# Calculated volume per atom and density of crystals that contain zirconium

Calculated values of the volume per atom and density for 15 crystals that contain zirconium are summarized below. The calculations used PBE as implemented in VASP 6.6.1. The mean atomic mass in the table is not a result of the calculations but follows directly from the formula.

| crystal | structure | volume per atom (Å³) | mean atomic mass (u) | density (g/cm³) |
|---|---|---|---|---|
| Zr4PdGe | F-43m | 20.74 | 90.7 | 7.258 |
| ZrAs3 | Cu3Au type | 19.31 | 79.0 | 6.793 |
| Zr3WSi | Pm-3m | 25.06 | 97.1 | 6.435 |
| ZrH | R-3m | 12.10 | 46.1 | 6.329 |
| ZrMo2C2 | P6/mmm | 17.05 | 61.4 | 5.983 |
| Zr3F2 | I4/mmm | 17.81 | 62.3 | 5.813 |
| ZrF3 | P4/mmm | 10.59 | 37.1 | 5.810 |
| ZrInF3 | P4mm | 17.10 | 52.6 | 5.109 |
| Zr3H2 | P6/mmm | 18.13 | 55.1 | 5.050 |
| ZrTi2B3 | P-3m1 | 12.66 | 36.6 | 4.794 |
| Zr2SeS2 | P4/mmm | 23.71 | 65.1 | 4.560 |
| ZrIn2F6 | P4/mmm | 18.76 | 48.3 | 4.277 |
| ZrTiS3 | cubic perovskite | 19.55 | 47.1 | 3.997 |
| ZrSi7 | P4/mmm | 15.31 | 36.0 | 3.902 |
| Zr2S5 | Pmm2 | 29.66 | 49.0 | 2.741 |

The largest volume per atom in the table belongs to Zr2S5 (29.66 Å³), and the smallest to ZrF3 (10.59 Å³). In general, the volume per atom is larger where the mean atomic mass is higher, with some exceptions.

Compared with Zr2S5, ZrAs3 has a higher mean atomic mass (79.0 u versus 49.0 u) but a volume per atom that is smaller (19.31 Å³ versus 29.66 Å³), contrary to the general tendency. A further exception is found for ZrMo2C2 and ZrTiS3: ZrMo2C2 has the higher mean atomic mass (61.4 u against 47.1 u), yet its volume per atom of 17.05 Å³ is smaller than the value of 19.55 Å³ for ZrTiS3. With PBE, volumes usually come out slightly larger than measured, so the calculated densities are slightly too low.